The table lists 6 crystals that contain platinum with their Fermi velocity and formation energy, calculated with r2SCAN in VASP 6.6.1. Only the mean atomic mass is taken from the formula. The other values are calculated.

```
crystal             mean Fermi velocity (×10⁵ m/s)  formation energy (eV/atom)  mean atomic mass (u)
ScInPdPt (F-43m)                               7.1                       -0.98                 115.3
PtSb (rock salt)                              12.1                       -0.32                 158.4
TaPt (CsCl type)                               4.6                       -0.31                 188.0
Sc2PtIr (P4/mmm)                               6.6                       -1.23                 119.3
VPt (P4/mmm)                                   4.9                       -0.61                 123.0
PtSb (zinc blende)                             8.4                       -0.18                 158.4
```

Among these crystals, TaPt has the lowest Fermi velocity, 4.6 ×10⁵ m/s, while that of PtSb (rock salt) is highest, 12.1 ×10⁵ m/s. Sorting the crystals by Fermi velocity gives no clear pattern in their formation energy.